## Density of states near the Fermi level and Fermi velocity across crystals with the fluorite structure

This table brings together 9 crystals with the fluorite structure and reports their density of states near the Fermi level and Fermi velocity, which we compute with PBEsol in Quantum ESPRESSO 7.5.

| crystal | DOS within 0.2 eV of the Fermi level (states/eV per atom) | mean Fermi velocity (×10⁵ m/s) |
|---|---|---|
| ZnGa2 | 0.333 | 13.152 |
| ZrCl2 | 1.669 | 1.614 |
| NbO2 | 1.164 | 1.930 |
| SiGe2 | 0.493 | 11.916 |
| CO2 | 0.629 | 4.124 |
| NiMo2 | 1.269 | 3.647 |
| SbO2 | 0.488 | 3.741 |
| VCl2 | 0.711 | 2.074 |
| CrH2 | 0.653 | 3.300 |

A higher Fermi velocity usually goes with a lower density of states near the Fermi level, although the trend is not strict. Compare NiMo2 with VCl2: the Fermi velocity of NiMo2, 3.647 ×10⁵ m/s, exceeds that of VCl2, 2.074 ×10⁵ m/s, yet the density of states near the Fermi level of NiMo2, 1.269 states/eV per atom, is higher than the 0.711 states/eV per atom of VCl2. At the top of the range in density of states near the Fermi level stands ZrCl2 with 1.669 states/eV per atom. At the bottom stands ZnGa2 with 0.333 states/eV per atom.